For 11 crystals of space group Pm-3m that contain boron, Debye temperature, shear modulus and lattice parameter a were computed using PBEsol in VASP, and the results are collected below.

\begin{tabular}{lrrr}
\hline
crystal & elastic Debye temperature (K) & shear modulus (GPa) & a (Å) \\
\hline
CeIr3B & 264 & 60.3 & 4.22 \\
Hf3PbB & 291 & 72.5 & 4.57 \\
LaRh3B & 361 & 71.9 & 4.22 \\
Sc3TlB & 381 & 57.5 & 4.63 \\
Sc3BBi & 406 & 66.4 & 4.63 \\
Sc3PbB & 418 & 70.4 & 4.63 \\
Sc3InB & 441 & 57.1 & 4.64 \\
ScRh3B & 487 & 109.2 & 4.07 \\
TaNb3B4 & 631 & 167.3 & 4.57 \\
SrB6 & 854 & 111.7 & 4.18 \\
KB6 & 992 & 102.1 & 4.20 \\
\hline
\end{tabular}

Sorting by shear modulus puts the crystals roughly, but not strictly, in order of falling lattice parameter a. TaNb3B4 and KB6 go against this: TaNb3B4 has the higher shear modulus (167.3 GPa against 102.1 GPa), yet its lattice parameter a is larger, 4.57 Å against 4.20 Å. Hf3PbB is a further exception: its shear modulus of 72.5 GPa is higher than the 60.3 GPa of CeIr3B, yet its lattice parameter a, 4.57 Å, is larger than that of CeIr3B (4.22 Å).